Below you'll find electron affinity and ionisation energy of 21 films that contain nitrogen, as calculated with PBE in GPAW 26.7.0. Before these runs, all structures were relaxed with PBEsol.

```
crystal            crystal structure                     film  electron affinity (eV)  ionisation energy (eV)
In2PN(100)                    Pmn2_1                    7.6 Å                     4.4                    5.25
SiGeSnN4(100)                      –  14 Å, Sn at the surface                     4.7                    4.77
Li3N(10-10)                   P6/mmm                   15.6 Å                     1.8                    2.73
Sn3N4(0001)                   P6_3/m                    8.6 Å                     5.5                    5.56
HgSnN2(11-20)                    R3m                    5.4 Å                     5.0                    5.02
Al2PN(11-20)                     R3m                    8.6 Å                     4.3                    4.97
Ge3N4(0001)                   P6_3/m                    6.2 Å                     5.0                    6.20
Li4NF(001)                    I4_1/a                    9.8 Å                     1.5                    2.44
Si2CN4(100)                     Aea2                    8.3 Å                     2.7                    6.31
InAlN2(11-20)                   P3m1                    6.6 Å                     4.2                    5.44
GaIn2N3(11-20)                  P3m1                    3.4 Å                     4.1                    5.48
Si2Ge2SnPbN8(100)                  –  14 Å, Pb at the surface                     5.1                    5.18
GaN(10-10)                  wurtzite                    5.5 Å                     3.8                    5.74
CsCNO(001)                      Pnma                   11.2 Å                     1.2                    5.66
BC2N(110)                     P222_1                    5.1 Å                     4.2                    5.63
AlGa2P2N(100)                   Imm2                    3.6 Å                     4.1                    5.19
Sc3In2N5(100)                      –   9 Å, Sc at the surface                     3.6                    3.65
Al2GaN3(100)                  Cmc2_1                   14.1 Å                     3.0                    5.88
ScN(001)                   rock salt                    6.7 Å                     3.4                    3.49
Si2GeN4(010)                  P2_1/m                    5.9 Å                     4.5                    6.17
Ge2SiN4(010)                  P2_1/m                    7.6 Å                     4.8                    5.86
```

For CsCNO(001) the electron affinity is 1.2 eV, the smallest in the set, whereas Sn3N4(0001) reaches 5.5 eV, the largest. There's no obvious connection between ionisation energy and electron affinity in these numbers. The 4 crystals that contain tin have a mean electron affinity of 5.1 eV, the others one of 3.6 eV. The ionisation energy of Sn3N4(0001) (5.56 eV) is close to that of CsCNO(001) (5.66 eV). Their electron affinity, however, is 5.5 eV and 1.2 eV respectively.